The following table gives the surface energy and work function of 20 films with (100) faces, as calculated with LDA in VASP.

| crystal | crystal structure | film | surface energy (J/m²) | work function (eV) |
|---|---|---|---|---|
| InAu3(100) | Pmmn | 7.0 Å | 0.97 | 5.141 |
| W3Si4Ge2(100) | C2/m | 11.8 Å | 2.60 | 4.906 |
| Ag2PdSn(100) | Pmmn | 7.0 Å | 1.06 | 4.888 |
| NiGe(100) | Pnma | 10.5 Å | 2.19 | 4.878 |
| TiTaSi4(100) | Pmma | 5.3 Å | 1.83 | 4.787 |
| TiNbO4(100) | P-42_1m | 7.0 Å | 1.18 | 4.769 |
| AlNi2Bi(100) | Pmn2_1 | 5.9 Å | 1.33 | 4.730 |
| Pd2GeSn(100) | Pmn2_1 | 5.4 Å | 1.33 | 4.615 |
| Sc2InN3(100) | C2/m | 4.7 Å | 2.64 | 4.567 |
| Ta2NbAl9(100) | C2/m | 4.2 Å | 2.46 | 4.488 |
| ZrNiGe2(100) | Pmn2_1 | 5.9 Å | 1.57 | 4.362 |
| LiAg3(100) | I4/mmm | 5.9 Å | 1.15 | 4.332 |
| TiSi(100) | Cmmm | 9.0 Å | 1.88 | 4.133 |
| Al8Co3(100) | C2/m | 8.0 Å | 1.05 | 4.066 |
| Sc3CoC4(100) | Immm | 6.8 Å | 2.52 | 3.729 |
| YAg2(100) | I4/mmm | 3.6 Å | 1.50 | 3.647 |
| HfTi5N6(100) | C2/m | 13.5 Å | 3.20 | 3.563 |
| YSc5N6(100) | C2/m | 4.8 Å | 3.45 | 3.534 |
| Ca2Au2Pb(100) | P4/mbm | 3.9 Å | 0.99 | 3.528 |
| SrSi(100) | Cmcm | 9.4 Å | 1.05 | 3.350 |

Ordering the crystals by work function did not bring their surface energy into any evident pattern. A similar work function did not imply a similar surface energy: W3Si4Ge2(100) and Ag2PdSn(100), with 4.906 eV and 4.888 eV, had a surface energy of 2.60 J/m² and 1.06 J/m² respectively.